The table lists minimum optical phonon frequency, formation energy and elastic constant C44 for 10 crystals that contain lithium, calculated with PET-MAD-S 1.6 in UPET.

| crystal | min. optical phonon at Γ (cm⁻¹) | formation energy (eV/atom) | C44 (GPa) |
|---|---|---|---|
| Li2AlAg (F-43m) | 176.8 | -0.23 | 48 |
| Li2CuBi (Heusler) | -36.2 | -0.20 | 42 |
| Li4NF (I4_1/a) | 139.3 | -1.35 | 34 |
| LiCu3Sn2 (P-3m1) | 42.6 | 0.07 | 25 |
| Na2Li3F5 (I4/mmm) | -77.7 | -3.05 | 21 |
| Li2HCl (R-3m) | 178.7 | -1.17 | 18 |
| SrLi4TeC (R3m) | 63.3 | -0.30 | 15 |
| Na3LiI4 (R-3m) | 36.0 | -1.58 | 13 |
| Li4InAuSn2 (R-3m) | 35.6 | -0.39 | 9 |
| LiIn2Bi (Heusler) | 58.7 | -0.04 | 1 |

- The highest elastic constant C44 in the table belongs to Li2AlAg (48 GPa), the lowest elastic constant C44 to LiIn2Bi (1 GPa).
- In this set, the elastic constant C44 shows no clear dependence on the minimum optical phonon frequency.
- Li2AlAg and Li2HCl have nearly the same minimum optical phonon frequency (176.8 cm⁻¹ and 178.7 cm⁻¹), but their elastic constant C44 differs clearly: 48 GPa and 18 GPa.

Where a frequency in the table is negative, the mode is imaginary. This indicates that the structure, as given, is not stable.